This entry gives the calculated ionisation energy, surface energy and electron affinity for 11 films that contain aluminium, obtained with r2SCAN in VASP 6.6.1.

<table>
<tr><th>crystal</th><th>crystal structure</th><th>film</th><th>ionisation energy (eV)</th><th>surface energy (J/m²)</th><th>electron affinity (eV)</th></tr>
<tr><td>Sc3AlInN5(010)</td><td>Imm2</td><td>4.5 Å</td><td>4.04</td><td>1.10</td><td>2.47</td></tr>
<tr><td>SrAl2GaAs(11-20)</td><td>P3m1</td><td>4.2 Å</td><td>4.02</td><td>0.67</td><td>3.12</td></tr>
<tr><td>Al3Ga2Sb5(11-20)</td><td>R3m</td><td>8.7 Å</td><td>4.96</td><td>0.61</td><td>4.02</td></tr>
<tr><td>GaAlAs2(100)</td><td>Pmn2_1</td><td>12.2 Å</td><td>5.40</td><td>0.79</td><td>4.11</td></tr>
<tr><td>Al5SbAs2P2(010)</td><td>Imm2</td><td>6.0 Å</td><td>5.04</td><td>0.90</td><td>5.02</td></tr>
<tr><td>YAl2N3(100)</td><td>P2_1/m</td><td>16.7 Å</td><td>2.87</td><td>3.16</td><td>2.83</td></tr>
<tr><td>AlInP2(100)</td><td>P-4m2</td><td>18.0 Å</td><td>5.54</td><td>0.85</td><td>4.16</td></tr>
<tr><td>CaLaAlO4(100)</td><td>I4mm</td><td>3.7 Å</td><td>4.77</td><td>1.23</td><td>1.18</td></tr>
<tr><td>AlGaPN(11-20)</td><td>P3m1</td><td>5.2 Å</td><td>5.56</td><td>0.75</td><td>4.06</td></tr>
<tr><td>AlGaIn3Sb5(11-20)</td><td>R3m</td><td>6.8 Å</td><td>4.89</td><td>0.50</td><td>4.49</td></tr>
<tr><td>Al2GaInN4(100)</td><td>I-4</td><td>4.5 Å</td><td>4.60</td><td>2.48</td><td>3.46</td></tr>
</table>

- Of all entries, AlGaPN(11-20) has the highest ionisation energy (5.56 eV) and YAl2N3(100) the lowest ionisation energy (2.87 eV).
- A higher ionisation energy generally goes along with a larger electron affinity in this table, although the trend is not strict.
- Against the trend, the electron affinity of CaLaAlO4(100) is smaller than that of SrAl2GaAs(11-20), 1.18 eV against 3.12 eV, although its ionisation energy is higher, 4.77 eV against 4.02 eV.
- A further exception involves AlGaPN(11-20) and Al5SbAs2P2(010): AlGaPN(11-20) has the higher ionisation energy (5.56 eV against 5.04 eV), yet its electron affinity of 4.06 eV is smaller than the 5.02 eV of Al5SbAs2P2(010).
- Among the crystals that contain phosphorus, 3 in number, the ionisation energy averages 5.38 eV. Among the rest it averages 4.44 eV.